Computed density and mean nearest-neighbour distance for crystals that contain nickel

This table collects the density and mean nearest-neighbour distance of 13 crystals that contain nickel. Each value was calculated in UPET with PET-OMat-S.

| crystal | structure | density (g/cm³) | mean nearest-neighbour distance (Å) |
|---|---|---|---|
| CrNiC2O6 | R-3 | 3.89 | 1.47 |
| NiCO3 | R-3c | 4.22 | 1.46 |
| NiS | P6_3/mmc | 4.89 | 2.16 |
| Sr2NiTeO6 | C2/m | 5.90 | 2.08 |
| Ba2FeNiO6 | P4/mmm | 6.12 | 2.14 |
| LaNiC2 | Amm2 | 6.59 | 1.88 |
| Co2NiGe6 | P-3m1 | 7.44 | 2.44 |
| VZnNi | Imm2 | 7.76 | 2.55 |
| NiCuAgSn | Pmm2 | 9.36 | 2.68 |
| Ni2CuAg | Amm2 | 9.44 | 2.52 |
| Mn2Ni3Pd3 | P4mm | 9.50 | 2.57 |
| In2NiCu2Au | P-6m2 | 10.28 | 2.60 |
| NiPtRh2Pb8 | P422 | 12.65 | 2.93 |

Among these crystals, NiPtRh2Pb8 has the highest density, at 12.65 g/cm³, and CrNiC2O6 the lowest, at 3.89 g/cm³. For most pairs of crystals, the one with the larger mean nearest-neighbour distance also has the higher density. One counterexample is NiS, whose mean nearest-neighbour distance of 2.16 Å is larger than that of LaNiC2 (1.88 Å). Its density of 4.89 g/cm³ is nevertheless lower than the 6.59 g/cm³ found for LaNiC2.